Calculated maximum zone-centre phonon frequency without LO shift and elastic constant C33 for crystals of space group R3m

Here are the maximum zone-centre phonon frequency without LO shift and elastic constant C33 for 9 crystals of space group R3m. All values were calculated with PET-OMAD-S, using UPET 0.3.1.

\begin{tabular}{lrr}
\hline
crystal & max. phonon at Γ, no LO shift (cm⁻¹) & C33 (GPa) \\
\hline
VGe2Sb & 260.48 & 103 \\
MgIrAs2 & 266.26 & 81 \\
MgZn4Te5 & 283.93 & 83 \\
HfTi2Ta2Si5 & 400.04 & 148 \\
Li4Al2CdPd & 409.07 & 120 \\
Si6SnPb & 446.42 & 122 \\
Hg5Te3Se2 & 164.49 & 71 \\
Mg2Sn2As3 & 207.25 & 68 \\
PdPtTe2 & 201.55 & 78 \\
\hline
\end{tabular}

- As a rule, a higher elastic constant C33 goes with a higher maximum zone-centre phonon frequency without LO shift in this table, with some exceptions.
- Compare VGe2Sb and MgIrAs2: the elastic constant C33 is higher for VGe2Sb (103 GPa, against 81 GPa), but the maximum zone-centre phonon frequency without LO shift is lower (260.48 cm⁻¹, against 266.26 cm⁻¹).
- On average, the maximum zone-centre phonon frequency without LO shift is 216.66 cm⁻¹ for the 3 crystals that contain tellurium and 331.59 cm⁻¹ for the remaining ones.